# Calculated entropy at 298 K, minimum optical phonon frequency, c-axis thermal expansion coefficient at 300 K and heat capacity at 300 K of crystals of space group I4/mmm

This section collects entropy at 298 K, minimum optical phonon frequency, c-axis thermal expansion coefficient at 300 K and heat capacity at 300 K for 7 crystals of space group I4/mmm. The values are results of PBEsol calculations carried out with VASP 6.6.1.

```
crystal  entropy at 298 K (J/(K·mol of atoms))  min. optical phonon at Γ (cm⁻¹)  c-axis thermal expansion coefficient at 300 K (×10⁻⁶/K)  isobaric heat capacity at 300 K (J/(K·mol of atoms))
YAg2                                      42.9                           108.91                                                     12.1                                                 25.20
TaAs2                                     35.0                           164.77                                                     11.3                                                 24.61
Sc3InN4                                   17.9                           169.83                                                      8.8                                                 19.87
TaNi2                                     32.9                           176.42                                                      9.0                                                 24.19
Al2GaN3                                   13.4                           201.93                                                      8.4                                                 17.81
WSi2                                      21.5                           262.43                                                      7.4                                                 21.58
VSi2                                      19.3                           306.99                                                      8.6                                                 21.59
```

The minimum optical phonon frequency ranges from 108.91 cm⁻¹ for YAg2 to 306.99 cm⁻¹ for VSi2. There is a general tendency for the c-axis thermal expansion coefficient at 300 K to be smaller in crystals whose minimum optical phonon frequency is higher. Against this trend, TaNi2 has a higher minimum optical phonon frequency than Sc3InN4 (176.42 cm⁻¹ versus 169.83 cm⁻¹), and still the c-axis thermal expansion coefficient at 300 K of TaNi2 is larger: 9.0 ×10⁻⁶/K against 8.8 ×10⁻⁶/K.